This entry covers 9 zinc-doped crystals. Their change in volume per atom and distance to the site's neighbours were calculated with r2SCAN+rVV10, using the unnamed code.

| crystal | crystal structure | defect | change in volume (%) | mean distance to neighbours (Å) |
|---|---|---|---|---|
| MnAl12 | Im-3 | Zn-doped, cell of 26 atoms | -0.4 | 2.7514 |
| GaFe3 | Cu3Au type | Zn-doped, cell of 32 atoms | 0.0 | 2.5610 |
| GaInSbAs | Pmm2 | Zn-doped, cell of 32 atoms | -0.5 | 2.5489 |
| AlNi7 | Fm-3m | Zn-doped, cell of 32 atoms | -0.1 | 2.4722 |
| CdSe | wurtzite | Zn-doped, cell of 36 atoms | -1.3 | 2.4693 |
| SiGe | zinc blende | Zn-doped, cell of 54 atoms | 0.2 | 2.4066 |
| LiO | P6_3/mmc | Zn-doped, cell of 72 atoms | 1.1 | 2.0906 |
| Ca2Ga2O5 | Ima2 | Zn-doped, cell of 36 atoms | 0.4 | 2.0482 |
| SiC | P3m1 | Zn-doped, cell of 40 atoms | 1.1 | 2.0398 |

The distance to the site's neighbours is largest for Zn-doped MnAl12, with 2.7514 Å. It is smallest for Zn-doped SiC, with 2.0398 Å. Crystals with a larger change in volume per atom mostly have a smaller distance to the site's neighbours. The tendency has exceptions. Zn-doped GaFe3 and Zn-doped CdSe do not fit the tendency. The change in volume per atom is 0.0 % for Zn-doped GaFe3 and -1.3 % for Zn-doped CdSe. The distance to the site's neighbours is 2.5610 Å for Zn-doped GaFe3 and 2.4693 Å for Zn-doped CdSe, so the distance to the site's neighbours of Zn-doped GaFe3 is larger.